**Calculated mean nearest-neighbour distance, layer spacing and band gap of sheets that contain tungsten**

In a series of unnamed-code calculations with PBE+D3(BJ), the mean nearest-neighbour distance, layer spacing and band gap were determined for 8 sheets that contain tungsten, and the table summarizes the outcome.

| crystal | form | mean nearest-neighbour distance (Å) | layer spacing (Å) | band gap (eV) |
|---|---|---|---|---|
| W4S3O5 | 2 layers | 2.1253 | 5.86 | 0.9 |
| WMo2S6 | 2 layers | 2.4029 | 6.03 | 1.2 |
| WS2 | turned 180°, S over W | 2.4090 | 6.09 | 1.4 |
| W3Se2S4 | 4 layers | 2.4347 | 6.21 | 0.4 |
| NbW2Se3S3 | 2 layers | 2.4539 | 6.12 | 0.0 |
| WTeS | 4 layers | 2.5233 | 6.49 | 0.0 |
| WPI | 2 layers | 2.5596 | 6.24 | 0.0 |
| WTe2 | 2 layers | 2.7471 | 6.87 | 0.0 |

At the upper end of the layer spacing values stands WTe2 with 6.87 Å, and at the lower end stands W4S3O5 with 5.86 Å. As a rule, though not without exceptions, the crystals with a larger mean nearest-neighbour distance are also those with a larger layer spacing. One pair that departs from this trend is NbW2Se3S3 and W3Se2S4. Although the mean nearest-neighbour distance of NbW2Se3S3 is larger (2.4539 Å compared with 2.4347 Å), its layer spacing of 6.12 Å is smaller than the 6.21 Å found for W3Se2S4.